Below are calculated values of the static permittivity and maximum zone-centre phonon frequency without LO shift for 8 crystals that contain selenium. The method is r2SCAN, and the program is the unnamed code.

| crystal | static relative permittivity | max. phonon at Γ, no LO shift (cm⁻¹) |
|---|---|---|
| MgCdSe2 (P3m1) | 8.1 | 275 |
| ZrSe2 (I-42d) | 8.3 | 268 |
| AlAgSe2 (I-42d) | 8.4 | 360 |
| Zn4SeS3 (Pm) | 8.7 | 334 |
| Zn4Te3Se (Pm) | 10.1 | 202 |
| Na3SbSe4 (I-43m) | 14.7 | 254 |
| MgSe (NiAs type) | 14.8 | 374 |
| LaYSe3 (Pnma) | 19.9 | 209 |

The static permittivity ranges from 8.1 for MgCdSe2 to 19.9 for LaYSe3. Knowing the static permittivity of a crystal here says little about its maximum zone-centre phonon frequency without LO shift. Na3SbSe4 and MgSe have nearly the same static permittivity, 14.7 and 14.8. Their maximum zone-centre phonon frequency without LO shift differs clearly, 254 cm⁻¹ against 374 cm⁻¹.